Computed maximum zone-centre phonon frequency without LO shift, Young's modulus and minimum optical phonon frequency across crystals that contain tungsten

Table of maximum zone-centre phonon frequency without LO shift, Young's modulus and minimum optical phonon frequency, calculated with EAM in LAMMPS 22 Jul 2025, covering 12 crystals that contain tungsten. The mean atomic mass needs no calculation beyond the formula.

```
crystal	max. phonon at Γ, no LO shift (cm⁻¹)	Young's modulus (GPa)	mean atomic mass (u)	min. optical phonon at Γ (cm⁻¹)
WMo6 (Fmmm)	281.97	334	108.51	62
Ti3W4 (Fmmm)	279.45	176	125.57	23
W3Mo5 (C2)	277.84	354	128.91	101
W3Mo5 (Cmm2)	276.83	353	128.91	50
TiTaW2 (Pmmm)	281.94	250	149.12	97
TiW4 (Fmmm)	271.67	307	156.65	61
TiW4 (C2/m)	295.76	318	156.65	110
TaW2Mo (P4mm)	219.45	313	161.15	117
TiW6 (Fmmm)	272.28	331	164.42	44
CoW7 (C2/m)	243.24	349	168.23	108
Ta3W4 (C2/m)	194.70	293	182.60	114
TaW3 (Ama2)	261.75	287	183.12	89
```

W3Mo5 (C2) has the highest Young's modulus, at 354 GPa. Ti3W4 has the lowest, at 176 GPa. Between the Young's modulus and the mean atomic mass there is no clear connection in this set. Similar Young's modulus, different mean atomic mass: W3Mo5 (C2) has 354 GPa and 128.91 u, CoW7 has 349 GPa and 168.23 u. The 5 crystals that contain titanium have a mean Young's modulus of 276 GPa, the others one of 326 GPa.